The table below lists the outward shift of the neighbours and maximum shift of a host atom of 8 point defects in crystals that contain germanium, calculated with GFN1-xTB in tblite.

<table>
<tr><th>crystal</th><th>crystal structure</th><th>defect</th><th>mean outward shift of neighbours (Å)</th><th>max. shift of a host atom (Å)</th></tr>
<tr><td>SiGe4Sn3</td><td>P-43m</td><td>Si-on-Sn antisite, cell of 32 atoms</td><td>-0.18</td><td>0.185</td></tr>
<tr><td>SiGe6Sn</td><td>P3m1</td><td>Ge-on-Si antisite, cell of 32 atoms</td><td>0.03</td><td>0.040</td></tr>
<tr><td>Ge</td><td>P4_32_12</td><td>Ge vacancy (site 1 of 2), cell of 23 atoms</td><td>0.19</td><td>0.887</td></tr>
<tr><td>Ge7Sn</td><td>P3m1</td><td>Sn vacancy, +3% biaxial strain in the (0001) plane, cell of 31 atoms</td><td>-0.19</td><td>0.297</td></tr>
<tr><td>SiGeSn2</td><td>R3m</td><td>Si-on-Ge antisite, cell of 28 atoms</td><td>-0.03</td><td>0.028</td></tr>
<tr><td>Si3Ge3Sn2</td><td>Cm</td><td>Ge-on-Sn antisite (next to 2 Ge, 1 Si and 1 Sn), cell of 32 atoms</td><td>-0.15</td><td>0.189</td></tr>
<tr><td>Ge3Sn</td><td>P6_3mc</td><td>Sn-on-Ge antisite (next to 1 Ge and 3 Sn), cell of 32 atoms</td><td>0.15</td><td>0.166</td></tr>
<tr><td>Ge5Sn</td><td>P3m1</td><td>Sn-on-Ge antisite (site 2 of 5), cell of 24 atoms</td><td>0.13</td><td>0.173</td></tr>
</table>

Outward shift of the neighbours and maximum shift of a host atom do not appear to be related in any clear way here.